**Sheets that contain selenium: band gap and electron affinity**

For 15 sheets that contain selenium, the band gap and electron affinity below were computed with HSEsol using VASP. The crystal structures were relaxed beforehand with PBE+D3(BJ).

```
crystal,form,band gap (eV),electron affinity (eV)
GeSn3Se8,2 layers,0.9,5.549
SnSe2,5 layers,1.1,5.303
ZrSe2,3 layers,0.8,5.185
HfSeS,2 layers,1.3,5.024
PtSe2,"parallel, Se over a deeper Se",0.6,4.625
BiSbSe2I2,single layer,1.8,4.529
InSe,"parallel, Se over Se",1.9,4.365
Sb2Se3,single layer,1.3,4.299
MoSe2,2 layers,1.6,3.928
Al2SeS,single layer,2.8,3.880
GeAsSe,2 layers,2.5,3.753
GaSe,2 layers,2.3,3.708
WSe2,2 layers,1.8,3.659
As2Se3,single layer,2.2,3.611
WMoSe4,single layer,2.1,3.596
```

Broadly, electron affinity and band gap run opposite, so a larger electron affinity usually means a smaller band gap. Al2SeS goes against this: its electron affinity is larger than that of WMoSe4 (3.880 eV against 3.596 eV), yet its band gap is larger (2.8 eV against 2.1 eV). With electron affinity 3.928 eV for MoSe2 and 3.880 eV for Al2SeS, the two are close, yet their band gaps differ clearly: 1.6 eV against 2.8 eV. The electron affinity is largest for GeSn3Se8, at 5.549 eV, and smallest for WMoSe4, at 3.596 eV.